Tungsten-doped crystals compared by substitution energy and change in volume per atom

Using UPET, the substitution energy and change in volume per atom of 8 tungsten-doped crystals were calculated with PET-OMat-S. The results are set out in the table below.

| crystal | crystal structure | defect | substitution energy (eV) | change in volume (%) |
|---|---|---|---|---|
| Fe | bcc | W-doped, cell of 32 atoms | 0.1 | 1.57 |
| VGaC2 | R3m | W-doped, cell of 28 atoms | 0.1 | 1.15 |
| Re3N | Amm2 | W-doped, +3% biaxial strain in the (11-20) plane, cell of 32 atoms | 0.3 | 0.13 |
| Ti3V2Si3 | P6_3/mcm | W-doped, cell of 32 atoms | 0.6 | 0.68 |
| NbC | rock salt | W-doped, cell of 32 atoms | 1.5 | -0.55 |
| Hf2Ti2NbN5 | R3m | W-doped, cell of 40 atoms | 2.0 | -0.43 |
| TiH2 | fluorite | W-doped, cell of 48 atoms | 2.1 | -0.19 |
| AlP | zinc blende | W-doped, cell of 54 atoms | 3.6 | 0.08 |

By and large, the change in volume per atom falls as the substitution energy rises in this table, so that a higher substitution energy usually means a smaller change in volume per atom. An exception is W-doped AlP: its substitution energy is higher than that of W-doped NbC (3.6 eV against 1.5 eV), yet its change in volume per atom is larger (0.08 % against -0.55 %).